**Calculated density, volume per atom, formation energy and Fermi velocity for crystals of space group Pmmm**

Below you'll find 9 crystals of space group Pmmm with their density, volume per atom, formation energy and Fermi velocity. These are calculated values. The method was PBEsol, run in SIESTA.

```
crystal   density (g/cm³)  volume per atom (Å³)  formation energy (eV/atom)  mean Fermi velocity (×10⁵ m/s)
ScVH2                 4.0                 10.05                     -0.3360                           2.471
TiVSi2                4.8                 13.44                     -0.5024                           3.673
ScNbH2                5.1                 11.31                     -0.4335                           3.227
TiCoCu2               8.2                 11.82                     -0.0332                           3.236
ScTaH2                8.5                 11.16                     -0.4127                           3.438
TaNbRu2              12.7                 15.56                     -0.2391                           4.148
FeNiPdPt             13.2                 13.06                     -0.1367                           3.139
CoNiPdPt             13.6                 12.77                     -0.0032                           2.608
TaNbW2               16.1                 16.51                     -0.0625                           6.481
```

Crystals with a higher density mostly have a higher formation energy as well. It is a tendency, not a strict rule. Against this, ScNbH2 has a higher density than ScVH2 (5.1 g/cm³ against 4.0 g/cm³). Its formation energy, -0.4335 eV/atom, is lower than that of ScVH2, -0.3360 eV/atom.

Another exception is TaNbRu2 compared with TiCoCu2. TaNbRu2 has the higher density, at 12.7 g/cm³ against 8.2 g/cm³. Its formation energy is nonetheless lower, at -0.2391 eV/atom against -0.0332 eV/atom for TiCoCu2. CoNiPdPt has the highest formation energy in the table, at -0.0032 eV/atom. TiVSi2 has the lowest, at -0.5024 eV/atom. The 3 crystals that contain hydrogen have a mean formation energy of -0.3941 eV/atom. The others average -0.1628 eV/atom.